The table lists Poisson's ratio and electron–phonon coupling constant for 6 crystals of space group Pnnm, calculated with PBEsol in the unnamed code.

| crystal | Poisson's ratio | electron–phonon coupling λ |
|---|---|---|
| NbMoN2 | 0.265 | 0.9 |
| VMoN2 | 0.238 | 0.8 |
| W2C | 0.281 | 0.7 |
| PtGe2 | 0.310 | 0.4 |
| PtSi2 | 0.312 | 0.4 |
| Pt2B | 0.387 | 0.4 |

Poisson's ratio: maximum 0.387 (Pt2B), minimum 0.238 (VMoN2). As a tendency, Poisson's ratio is lower in crystals whose electron–phonon coupling constant is larger. Against the tendency: electron–phonon coupling constant 0.9 for NbMoN2 and 0.8 for VMoN2, Poisson's ratio 0.265 and 0.238. The Poisson's ratio of NbMoN2 is thus higher despite its larger electron–phonon coupling constant. The mean Poisson's ratio is 0.336 among the 3 crystals that contain platinum and 0.261 among the others.